## Films that contain chlorine: ionisation energy, electron affinity and band gap

Calculations with PBE0@PBE in GPAW gave the ionisation energy, electron affinity and band gap of the 9 films that contain chlorine listed here. These calculations started from structures that had already been relaxed with PBE.

```
crystal,crystal structure,film,ionisation energy (eV),electron affinity (eV),band gap (eV)
KClO4(001),Pnma,11.2 Å,9.116,0.93,8.186
BaCl2(111),fluorite,12.8 Å,8.507,1.17,7.340
NaHClF(11-20),R3m,10.2 Å,8.418,1.50,6.917
Cs2PbCl6(111),Fm-3m,6.3 Å,8.380,4.85,3.527
K3Na2Cl5(110),–,"11 Å, Na at the surface",7.773,1.80,5.977
KCl(110),–,"11 Å, K at the surface",7.216,0.91,6.304
Rb2K3Cl5(110),–,"11 Å, Rb at the surface",6.966,0.74,6.227
TlCl(001),rock salt,13.1 Å,6.614,1.99,4.619
CsMgHCl2(11-20),–,"7 Å, H at the surface",6.577,0.68,5.895
```

The calculated ionisation energy was highest for KClO4(001) (9.116 eV) and lowest for CsMgHCl2(11-20) (6.577 eV). A higher ionisation energy generally went together with a larger band gap. Cs2PbCl6(111) was an exception when compared with Rb2K3Cl5(110). Its ionisation energy was higher, 8.380 eV against 6.966 eV, and yet its band gap was smaller, 3.527 eV against 6.227 eV. Although NaHClF(11-20) and Cs2PbCl6(111) were nearly matched in ionisation energy (8.418 eV against 8.380 eV), the band gap came out at 6.917 eV for NaHClF(11-20) and 3.527 eV for Cs2PbCl6(111).